This section records the formation energy, elastic constant C44 and Young's modulus calculated for 10 crystals that contain antimony. All values came from PET-OMAD-S+D3(BJ) calculations carried out in UPET.

```
crystal      structure  formation energy (eV/atom)  C44 (GPa)  Young's modulus (GPa)
ScBi2SbS6          R3m                       -0.84       27.2                     64
BiSbTe2S           R3m                       -0.28       34.6                     62
BiSb3Te2Se4        R3m                       -0.25       36.9                     55
Al7Sb2As5          R3m                       -0.24       28.7                     83
BiSbTeSe2          R3m                       -0.24       40.8                     61
Ga7Sb2As5          R3m                       -0.19       29.9                     86
Sb2Te2S            R3m                       -0.17       38.0                     53
Al2SbAs           P3m1                       -0.16       25.4                     76
Ga2SbAs          P-4m2                       -0.15       45.8                     86
In7Sb2As5          R3m                       -0.07       20.4                     60
```

No clear relation between the formation energy and the Young's modulus was apparent in this table. For the 3 crystals in the table that contain sulfur, the formation energy averaged -0.43 eV/atom. The remaining crystals averaged -0.19 eV/atom. Each step down the group in the series Al7Sb2As5 -0.24 eV/atom, Ga7Sb2As5 -0.19 eV/atom, In7Sb2As5 -0.07 eV/atom brought an increase in the formation energy.